The table lists the longitudinal speed of sound, formation energy, Poisson's ratio and volume per atom of 13 crystals of two elements, calculated with PET-MAD-S 1.6 in UPET.

| crystal | structure | longitudinal speed of sound (km/s) | formation energy (eV/atom) | Poisson's ratio | volume per atom (Å³) |
|---|---|---|---|---|---|
| YP | rock salt | 6.10 | -1.8914 | 0.204 | 23.013 |
| SiGe | P-6m2 | 6.04 | 0.0185 | 0.235 | 21.386 |
| Mg3Sn | Cu3Au type | 4.81 | -0.1516 | 0.238 | 22.101 |
| Si11Pb | Cm | 6.56 | 0.1176 | 0.244 | 21.541 |
| Ge7C | Amm2 | 4.95 | 0.4042 | 0.255 | 20.967 |
| Si3Ge | Fmm2 | 6.72 | 0.1230 | 0.266 | 21.927 |
| ZnTe | zinc blende | 3.77 | -0.5951 | 0.281 | 28.514 |
| NbW | Cmmm | 4.44 | -0.0429 | 0.323 | 16.922 |
| ZnAg3 | Imm2 | 3.64 | -0.0152 | 0.338 | 16.553 |
| NbCu5 | P6_322 | 5.00 | 0.1480 | 0.352 | 12.723 |
| Lu2Mg | R32 | 2.77 | 0.0352 | 0.374 | 26.518 |
| Pd2Si | Pnnm | 4.42 | -0.4560 | 0.383 | 14.839 |
| LaTe | wurtzite | 3.15 | -1.2608 | 0.409 | 45.830 |

In most cases, the Poisson's ratio is lower where the longitudinal speed of sound is higher. Si3Ge runs against this: its longitudinal speed of sound is higher than that of SiGe (6.72 km/s against 6.04 km/s), yet its Poisson's ratio is higher (0.266 against 0.235).